**Selected films that contain cadmium and their calculated electron affinity and band gap**

The table below lists the electron affinity and band gap of 7 films that contain cadmium. All values were calculated with AM05 in SIESTA 5.4.2. The crystal structures used in these calculations had previously been relaxed with PBE.

```
crystal          crystal structure    film  electron affinity (eV)  band gap (eV)
CdZnS2(11-20)                 P3m1   6.0 Å                     3.6           2.48
Mg4CdSe5(11-20)                R3m   8.5 Å                     3.5           2.42
MgCdSe2(11-20)                P3m1   8.6 Å                     3.9           2.22
Cd4SeS3(11-20)                P3m1   8.5 Å                     4.1           1.94
ZnCd2Te3(11-20)               P3m1   9.1 Å                     3.7           1.63
CdTe(10-10)               wurtzite  12.1 Å                     4.0           1.32
CdHg4Se5(100)                I-4m2   8.9 Å                     4.6           0.91
```

As a rule, though with some deviations, the crystals whose electron affinity is larger are those whose band gap is smaller. One deviation concerns CdZnS2(11-20) and Mg4CdSe5(11-20). The electron affinity is larger for CdZnS2(11-20), at 3.6 eV against 3.5 eV, but the band gap of CdZnS2(11-20), 2.48 eV, is larger than that of Mg4CdSe5(11-20), 2.42 eV. Among the crystals in the table, CdHg4Se5(100) has the largest electron affinity, at 4.6 eV, and Mg4CdSe5(11-20) has the smallest electron affinity, at 3.5 eV.